Table of maximum shift of a host atom, outward shift of the neighbours and gap between filled and empty levels for point defects in crystals that contain molybdenum

Using the unnamed code with rVV10, I obtained maximum shift of a host atom, outward shift of the neighbours and gap between filled and empty levels for 7 point defects in crystals that contain molybdenum. These are listed in the table.

| crystal | crystal structure | defect | max. shift of a host atom (Å) | mean outward shift of neighbours (Å) | gap between filled and empty levels (eV) |
|---|---|---|---|---|---|
| Mo4Te4Se3S | P3m1 | Te-on-Se antisite (site 2 of 3), cell of 48 atoms | 0.069 | 0.063 | 0.172 |
| MoSe2 | R3m | Se vacancy (site 1 of 2), cell of 35 atoms | 0.105 | −0.031 | 0.476 |
| WMo3Te7Se | P3m1 | W-on-Mo antisite (site 3 of 3), cell of 36 atoms | 0.007 | −0.003 | 0.386 |
| WMoTe4 | P-6m2 | W vacancy, cell of 23 atoms | 0.289 | −0.062 | 0.000 |
| MoS2 | P6_3/mmc | Mo-on-S antisite, cell of 24 atoms | 0.058 | −0.038 | 0.065 |
| WMoTeSe3 | Cm | Mo vacancy (next to 4 Se and 2 Te), cell of 23 atoms | 0.182 | −0.052 | 0.000 |
| MoCl3 | C2/m | Mo vacancy, cell of 31 atoms | 0.220 | 0.018 | 0.076 |

Crystals with a larger outward shift of the neighbours mostly have a larger gap between filled and empty levels as well. This does not hold for the Te-on-Se antisite in Mo4Te4Se3S and the Se vacancy in MoSe2. Although the Te-on-Se antisite in Mo4Te4Se3S has the larger outward shift of the neighbours (0.063 Å against −0.031 Å), its gap between filled and empty levels of 0.172 eV is smaller than that of the Se vacancy in MoSe2, 0.476 eV.